Crystals of four elements and their formation energy and Debye temperature

For 11 crystals of four elements we calculated the formation energy and Debye temperature with SevenNet-0+D3(BJ) in SevenNet 0.13.0, and the table collects those values.

```
crystal      structure  formation energy (eV/atom)  elastic Debye temperature (K)
Al2Ga2SbAs3        R3m                     -0.2827                            255
MnZnCd2Te4          Cm                     -0.2899                            134
ZnGa2Se2S2        Cmm2                     -0.7259                            265
Al2GaInS6           R3                     -0.8905                            372
ZnAl2Se2S2        Cmm2                     -0.9556                            307
TiSiN2O             Cc                     -1.7722                            511
ScInCu2O4         C2/m                     -1.7863                            332
AlGaIn2O6          R-3                     -2.0198                            516
Li4Si3GeO10         P1                     -2.5154                            569
Y2TaNbO8            P2                     -3.2629                            450
Sr2ZrTiO6         Amm2                     -3.2749                            420
```

Now compare Debye temperature with formation energy: crystals with a higher Debye temperature mostly have a lower formation energy. Against the trend, AlGaIn2O6 has a higher Debye temperature than Sr2ZrTiO6, 516 K against 420 K, and a formation energy that is higher, -2.0198 eV/atom against -3.2749 eV/atom.

The formation energy spans from -3.2749 eV/atom for Sr2ZrTiO6 up to -0.2827 eV/atom for Al2Ga2SbAs3. The 6 crystals that contain oxygen have a mean formation energy of -2.4386 eV/atom, and the rest have one of -0.6289 eV/atom.